Crystals of four elements: elastic constant C44 and elastic constant C12

This table covers 14 crystals of four elements. Their elastic constant C44 and elastic constant C12 were calculated in the unnamed code at the PBEsol level. The mean atomic mass is not a calculated result but follows from the formula.

```
crystal,structure,C44 (GPa),mean atomic mass (u),C12 (GPa)
K2ZnHgAs2,P-6m2,13,82.3,40
GaHgSbTe,R3m,19,129.9,30
Al2Ga4Sb3As3,P3m1,31,76.9,39
Sr2Au2AsP,P-6m2,31,112.5,66
Sc2Ga4FeGe2,I4/mmm,39,63.3,48
ZnCu2GeS4,I-42m,50,49.2,71
Zn2SiGeAs4,I-4,55,66.4,52
AlRuWC,P-6m2,63,81.0,160
Al2GaIn2N5,R3m,64,42.3,104
TiNbAl5W,P4/mmm,93,57.4,159
LaYAl2O6,P-3m1,116,37.8,130
Al3NiRhRu,P4mm,117,57.3,135
TaNbV2C4,P4/mmm,177,53.0,226
TaNbMoP3,P3m1,201,77.1,118
```

Of all entries, TaNbMoP3 has the highest elastic constant C44, at 201 GPa, and K2ZnHgAs2 the lowest, at 13 GPa. On the whole, entries whose elastic constant C12 is higher also show a higher elastic constant C44. AlRuWC runs against this trend: its elastic constant C12 is higher than that of TaNbMoP3 (160 GPa against 118 GPa), yet its elastic constant C44, at 63 GPa, is lower than the 201 GPa of TaNbMoP3. The 3 crystals that contain niobium have a mean elastic constant C44 of 157 GPa, the others 54 GPa. These results say nothing about whether each crystal can be made, and some are known only on paper.